### Density and volume per atom computed for crystals that contain aluminium

The table lists the density and volume per atom of 8 crystals that contain aluminium, calculated with GFN1-xTB in tblite. Unlike the other columns, the mean atomic mass is fixed by the formula alone.

```
crystal        structure  mean atomic mass (u)  density (g/cm³)  volume per atom (Å³)
AlGa2BAs4           P3m1                  59.6              4.8                  20.6
Al8As3P5              Pm                  37.2              2.9                  21.4
Al2GaInP4           Pmm2                  45.3              3.3                  22.7
AlGa3As3P           Amm2                  61.5              4.4                  23.0
Al3Ga5As8             Cm                  64.3              4.6                  23.1
Al2In2AsP3          P3m1                  56.4              3.9                  23.8
AlGaIn2As2P2          Pm                  67.3              4.7                  23.9
AlGa3In4As2P6         Pm                  64.4              4.4                  24.3
```

The volume per atom ranges from 20.6 Å³ for AlGa2BAs4 to 24.3 Å³ for AlGa3In4As2P6. Compared pair by pair, the crystal whose volume per atom is larger usually has the higher mean atomic mass too.

Al2GaInP4 and AlGa2BAs4 run counter to this tendency. The volume per atom of Al2GaInP4 (22.7 Å³) exceeds that of AlGa2BAs4 (20.6 Å³), whereas the mean atomic mass of Al2GaInP4 (45.3 u) is lower than that of AlGa2BAs4 (59.6 u). The mean volume per atom is 23.7 Å³ among the 4 crystals that contain indium and 22.0 Å³ among the rest. Calculations of this kind do not show whether all of these crystals can be made. Some of them exist only on paper.